The table lists the band gap, surface energy and mean nearest-neighbour distance of 6 films with (110) faces that contain rubidium. All values come from calculations with PBE in VASP.

| crystal | crystal structure | film | band gap (eV) | surface energy (J/m²) | mean nearest-neighbour distance (Å) |
|---|---|---|---|---|---|
| RbNaTiF6(110) | F-43m | 12.0 Å | 4.249 | 0.264 | 2.046 |
| Rb2BrCl(110) | P4/mmm | 11.6 Å | 3.855 | 0.149 | 3.454 |
| RbBr(110) | rock salt | 12.4 Å | 3.659 | 0.193 | 3.429 |
| CsRbPtCl6(110) | F-43m | 14.7 Å | 1.887 | 0.093 | 2.615 |
| CsRbSnBr6(110) | F-43m | 11.8 Å | 1.516 | 0.067 | 2.894 |
| CsRb(110) | CsCl type | 12.2 Å | 0.000 | 0.072 | 5.064 |

As a rule, the band gap is larger where the surface energy is higher, with some exceptions. Against the trend, the band gap of RbBr(110) is smaller than that of Rb2BrCl(110), 3.659 eV against 3.855 eV, although its surface energy is higher, 0.193 J/m² against 0.149 J/m². Among the crystals that contain caesium, 3 in number, the band gap averages 1.134 eV. Among the rest it averages 3.921 eV. No crystal here exceeds RbNaTiF6(110) in band gap (4.249 eV), and none falls below CsRb(110) (0.000 eV).